Calculated densities of states near the Fermi level for crystals that contain nitrogen

For 14 crystals that contain nitrogen, the densities of states near the Fermi level were calculated with revPBE, using FLEUR. The results are collected in the table that follows. The geometries were not optimised in these calculations but taken from an earlier relaxation with PBEsol. The column for mean atomic mass stands apart from the others, since it is obtained from the formula alone.

```
crystal            mean atomic mass (u)  DOS within 0.2 eV of the Fermi level (states/eV per atom)
ScN (rock salt)                    29.5                                                       0.02
TaNbN2 (C2/m)                      75.5                                                       0.18
Zr2HfCN2 (I4mm)                    66.8                                                       0.25
Zr3CN2 (I4/mmm)                    52.3                                                       0.27
HfN (rock salt)                    96.2                                                       0.30
ZrN (rock salt)                    52.6                                                       0.33
Hf4Al2CN (P-3m1)                   99.2                                                       0.33
MoN (P6_3/mmc)                     55.0                                                       0.38
Nb4Si2CN (P-3m1)                   56.7                                                       0.40
TaNb4N5 (C2/m)                     62.3                                                       0.41
TiN (rock salt)                    30.9                                                       0.41
Zr2Ti3N5 (I4/mmm)                  39.6                                                       0.42
TaNb3N4 (R-3m)                     64.5                                                       0.44
Mn3AlN (Pm-3m)                     41.2                                                       0.61
```

Knowing the mean atomic mass of one of these crystals says little about its density of states near the Fermi level. Among these crystals, Mn3AlN has the highest density of states near the Fermi level, at 0.61 states/eV per atom, and ScN the lowest, at 0.02 states/eV per atom. The density of states near the Fermi level decreases without interruption in the series TiN 0.41 states/eV per atom, ZrN 0.33 states/eV per atom, HfN 0.30 states/eV per atom, in which one element descends through its group.